Results for crystals of space group R-3: Debye temperature and volume per atom

Calculations with r2SCAN in VASP 6.6.1 yield the Debye temperature and volume per atom of 10 crystals of space group R-3, which the table collects.

| crystal | elastic Debye temperature (K) | volume per atom (Å³) |
|---|---|---|
| C | 2159 | 5.6 |
| Si | 666 | 18.1 |
| YScO3 | 562 | 13.1 |
| CaSnO3 | 487 | 13.5 |
| KTaO3 | 338 | 15.3 |
| BaSnO3 | 334 | 16.2 |
| SnPbO3 | 228 | 17.2 |
| PdPt3Se8 | 222 | 19.8 |
| PdPt3Te8 | 205 | 24.5 |
| Te | 132 | 36.8 |

- Crystals with a larger volume per atom tend to have a lower Debye temperature, though not without exception.
- Si and KTaO3 depart from this pattern. The volume per atom is larger for Si (18.1 Å³) than for KTaO3 (15.3 Å³), yet the Debye temperature of Si, at 666 K, is higher than the 338 K found for KTaO3.
- The Debye temperature ranges from 132 K for Te to 2159 K for C.